A table of band gap and mean nearest-neighbour distance for crystals that contain sodium

In this example we look at 6 crystals that contain sodium. For each of them the table gives the band gap and mean nearest-neighbour distance, all calculated with PBE using CP2K.

```
crystal	structure	band gap (eV)	mean nearest-neighbour distance (Å)
KNaPbPN	Pmm2	0.00	2.6105
NaLaTi2O6	I-42m	1.99	2.0784
NaS	CsCl type	0.00	2.9668
Na3YCl6	R-3	5.26	2.6980
Na2AlCoO4	C2/m	1.15	2.0409
Na2NiO2	I4/mmm	1.08	1.9681
```

Knowing the mean nearest-neighbour distance of a crystal in this table does not tell us much about its band gap, since the two show no clear relation here. As a rule, band gaps from PBE come out smaller than measured values.